### Calculated volume per atom, density, density of states near the Fermi level and formation energy for crystals that contain ruthenium

The workflow computed volume per atom, density, density of states near the Fermi level and formation energy for 9 crystals that contain ruthenium. It used optB88-vdW as the method and SIESTA as the program. The results are collected in the following table.

| crystal | volume per atom (Å³) | density (g/cm³) | DOS within 0.2 eV of the Fermi level (states/eV per atom) | formation energy (eV/atom) |
|---|---|---|---|---|
| Co2NiRu (P4/mmm) | 11.62 | 9.92 | 1.5 | 0.1371 |
| CoNiRu2 (Cm) | 12.38 | 10.72 | 1.4 | 0.1332 |
| NiPtRu2 (Pmmm) | 13.67 | 13.85 | 1.5 | 0.1179 |
| Fe7Ru (P-6m2) | 10.72 | 9.53 | 1.2 | 0.0843 |
| RhRu2 (C2/c) | 13.96 | 12.09 | 0.9 | 0.0021 |
| IrRu2 (C2/c) | 14.10 | 15.48 | 0.9 | -0.0494 |
| RuSi2 (fluorite) | 15.85 | 5.49 | 0.8 | -0.1056 |
| NiPdRuSi6 (Imm2) | 15.29 | 5.25 | 0.3 | -0.1958 |
| Ba2TaRuO6 (P4/mmm) | 13.66 | 7.93 | 0.4 | -2.8813 |

As a rule, the formation energy is higher in crystals whose density of states near the Fermi level is higher. NiPtRu2 and CoNiRu2 are an example of an exception. Although the density of states near the Fermi level of NiPtRu2 is higher, at 1.5 states/eV per atom against 1.4 states/eV per atom, its formation energy is lower, at 0.1179 eV/atom against 0.1332 eV/atom. The highest formation energy in the table is that of Co2NiRu, 0.1371 eV/atom. The lowest is that of Ba2TaRuO6, -2.8813 eV/atom.